## Calculated values: substitution energy, gap between filled and empty levels, distance to the site's neighbours and change in volume per atom of point defects in crystals that contain zinc

For 10 point defects in crystals that contain zinc I calculated substitution energy, gap between filled and empty levels, distance to the site's neighbours and change in volume per atom with r2SCAN+D3(BJ)-ATM. The runs were done in the unnamed plane-wave code, and the results are in the table.

| crystal | crystal structure | defect | substitution energy (eV) | gap between filled and empty levels (eV) | mean distance to neighbours (Å) | change in volume (%) |
|---|---|---|---|---|---|---|
| ZnCu2SiSe4 | Pmn2_1 | Ga-doped, cell of 32 atoms | 1.43 | 0.00 | 2.57 | 1.20 |
| Zn5Cd2Se2S5 | R3m | Cl-doped, cell of 42 atoms | 1.18 | 0.00 | 2.65 | 1.18 |
| Zn3Ga2Se6 | R3 | In-doped, cell of 33 atoms | 1.61 | 0.00 | 2.69 | 2.42 |
| Mg2Zn2Hg3Te7 | Cm | Ga-doped, cell of 28 atoms | 1.04 | 0.00 | 2.74 | 1.32 |
| ZnCu2GeTe4 | I-4 | Ga-doped, cell of 40 atoms | -0.98 | 0.00 | 2.63 | -0.32 |
| ZnCu2SiTe4 | I-42m | S-doped, cell of 32 atoms | -0.64 | 0.51 | 2.31 | -2.29 |
| ZnMoO4 | P2/c | Hg-doped, cell of 24 atoms | 3.14 | 2.22 | 2.28 | 4.96 |
| Sr2ZnMoO6 | I4/m | W-doped, cell of 40 atoms | -1.18 | 2.59 | 1.92 | 0.15 |
| TiZnO3 | R-3 | Cd-doped, cell of 40 atoms | 0.83 | 3.50 | 2.25 | 1.84 |
| KZn2BBr2O3 | R32 | Cd-doped, cell of 63 atoms | 0.81 | 4.17 | 2.16 | 1.03 |

Gap between filled and empty levels and distance to the site's neighbours run against each other here: a larger gap between filled and empty levels mostly comes with a smaller distance to the site's neighbours. Cd-doped TiZnO3 goes against this: its gap between filled and empty levels is larger than that of W-doped Sr2ZnMoO6 (3.50 eV against 2.59 eV), yet its distance to the site's neighbours is larger (2.25 Å against 1.92 Å). 4 of the crystals contain oxygen. Their mean gap between filled and empty levels is 3.12 eV, compared with 0.09 eV for the rest. All defects are neutral. Energies refer to atoms exchanged with the pure elements.